Table of maximum zone-centre phonon frequency without LO shift and volume per atom for crystals of space group P3m1

The table lists the maximum zone-centre phonon frequency without LO shift and volume per atom of 12 crystals of space group P3m1. All values were calculated with r2SCAN in VASP.

| crystal | max. phonon at Γ, no LO shift (cm⁻¹) | volume per atom (Å³) |
|---|---|---|
| HgCdTe2 | 139 | 35.5 |
| Cd3TeSe2 | 190 | 31.0 |
| MgHg2Te2Se | 291 | 32.8 |
| Mg2TeSe | 296 | 29.8 |
| In4Sb2AsP | 301 | 31.1 |
| AlGaInSb3 | 318 | 31.2 |
| Ga4Sb2AsP | 350 | 25.1 |
| Al4Sb2AsP | 428 | 25.4 |
| In3P2N | 503 | 22.2 |
| MgSiP2 | 573 | 21.3 |
| GaSb3N4 | 674 | 19.0 |
| B4Sb2AsP | 748 | 15.4 |

- Crystals with a larger volume per atom mostly have a lower maximum zone-centre phonon frequency without LO shift.
- Compare AlGaInSb3 with Cd3TeSe2. The volume per atom is larger for AlGaInSb3 (31.2 Å³ against 31.0 Å³). The maximum zone-centre phonon frequency without LO shift is higher for AlGaInSb3 (318 cm⁻¹ against 190 cm⁻¹). This runs against the tendency.
- B4Sb2AsP has the highest maximum zone-centre phonon frequency without LO shift in the table, at 748 cm⁻¹. HgCdTe2 has the lowest, at 139 cm⁻¹.